**Minimum direct gap and volume per atom in crystals of space group R-3m**

The minimum direct gap and volume per atom of 19 crystals of space group R-3m were calculated with r2SCAN+D3(BJ) in VASP and are tabulated below.

```
crystal,minimum direct gap (eV),volume per atom (Å³)
LiAlO2,7.9,7.85
MgGeN2,3.6,9.28
AlAgO2,3.3,10.87
Al4C3,2.4,11.31
NaTlF2,3.1,15.96
CsNaF2,6.3,18.56
LaAgO2,3.4,19.17
PdPt3S8,0.7,19.61
ZnGa2S4,1.7,20.01
Tl2O,0.9,22.89
Sb2S3,0.5,24.17
GaSe,1.3,24.56
ZnBr2,3.8,24.94
In2Se3,0.7,25.45
As2Te2Se,0.7,26.43
Sb2Se3,0.1,27.00
ZnTe,1.2,27.80
Bi2Te2Se,0.5,32.94
La2Te2S,1.5,35.42
```

La2Te2S has the largest volume per atom in the table, at 35.42 Å³, and LiAlO2 the smallest, at 7.85 Å³. In most cases the minimum direct gap is smaller where the volume per atom is larger. La2Te2S departs from this: its volume per atom is larger than that of Sb2S3 (35.42 Å³ against 24.17 Å³), yet its minimum direct gap is larger (1.5 eV against 0.5 eV). For the 3 crystals that contain aluminium, the mean volume per atom is 10.01 Å³, against 23.39 Å³ for the others.